### Computed values for point defects in crystals that contain carbon: distance to the site's neighbours and change in volume per atom

I calculated the distance to the site's neighbours and change in volume per atom of 8 point defects in crystals that contain carbon with rev-vdW-DF2, using Quantum ESPRESSO, and put the results in the table below.

```
crystal     crystal structure                      defect  mean distance to neighbours (Å)  change in volume (%)
B2TeC                     R3m                      25% As                             2.03                  −3.2
GeSiC2                   Amm2  Bi-doped, cell of 32 atoms                             2.06                  −0.9
Tl2HgC2                 P-3m1                    14.3% Au                             2.20                  −0.6
Nb2CS2                   R-3m   P-doped, cell of 35 atoms                             2.54                  −0.5
Si3Ge5Sn3C               P3m1                    6.67% Al                             2.50                   0.4
SiC                     P-6m2  In-doped, cell of 36 atoms                             2.09                   2.5
C                    P6_3/mmc  Ge-doped, cell of 36 atoms                             1.80                   5.3
MoSi2C3                  P3m1                      25% In                             2.18                   7.9
```

In this set, the change in volume per atom and the distance to the site's neighbours don't seem to be connected in any obvious way. MoSi2C3 with 25% In has the largest change in volume per atom in the table at 7.9 %, and B2TeC with 25% As has the smallest change in volume per atom at −3.2 %.